### Crystals that contain zinc, computed volume per atom, minimum direct gap and formation energy

The table lists volume per atom, minimum direct gap and formation energy for 12 crystals that contain zinc, calculated with PBE+D3 in SIESTA.

```
crystal             volume per atom (Å³)  minimum direct gap (eV)  formation energy (eV/atom)
K4ZnP2 (R-3m)                     34.025                    1.117                      −0.454
MgZn2PbTe4 (P-4m2)                33.781                    1.573                      −0.366
Zn3Cd5Te8 (Cm)                    32.709                    0.861                      −0.323
ZnTe (wurtzite)                   29.341                    1.302                      −0.297
Zn3Te2Se (Cmc2_1)                 27.239                    1.119                      −0.394
ZnCdSe2 (Pmc2_1)                  25.334                    1.073                      −0.593
MgZnCd2S4 (P222_1)                23.246                    1.959                      −0.971
ZnIn2S4 (R3m)                     23.225                    0.310                      −0.704
ZnS (P6_3mc)                      19.874                    2.403                      −0.884
ZnS (R3m)                         19.867                    2.394                      −0.885
ZnSnO3 (C2/m)                     12.723                    0.546                      −1.562
ZnSnO3 (R-3)                      11.872                    1.290                      −1.574
```

In most pairs of crystals, the one with the higher formation energy also has the larger volume per atom. ZnTe and K4ZnP2 break the pattern. Formation energy: −0.297 eV/atom for ZnTe, −0.454 eV/atom for K4ZnP2. Volume per atom: 29.341 Å³ for ZnTe, 34.025 Å³ for K4ZnP2, so the volume per atom of ZnTe is smaller.